## Calculated shear modulus and Poisson's ratio of crystals that contain titanium

This table holds calculated values of the shear modulus and Poisson's ratio for 6 crystals that contain titanium. All calculations used PBE+U and were run in SIESTA.

| crystal | shear modulus (GPa) | Poisson's ratio |
|---|---|---|
| PbTiO3 (cubic perovskite) | 96.2 | 0.271 |
| MgTiO3 (cubic perovskite) | 88.3 | 0.284 |
| Sr2HfTiO6 (Fm-3m) | 102.8 | 0.238 |
| SrTiO3 (cubic perovskite) | 111.6 | 0.225 |
| BaSrZrTiO6 (F-43m) | 98.5 | 0.238 |
| TiSiO4 (F-43m) | 24.2 | 0.395 |

As a rule, the Poisson's ratio tends to be lower where the shear modulus is higher.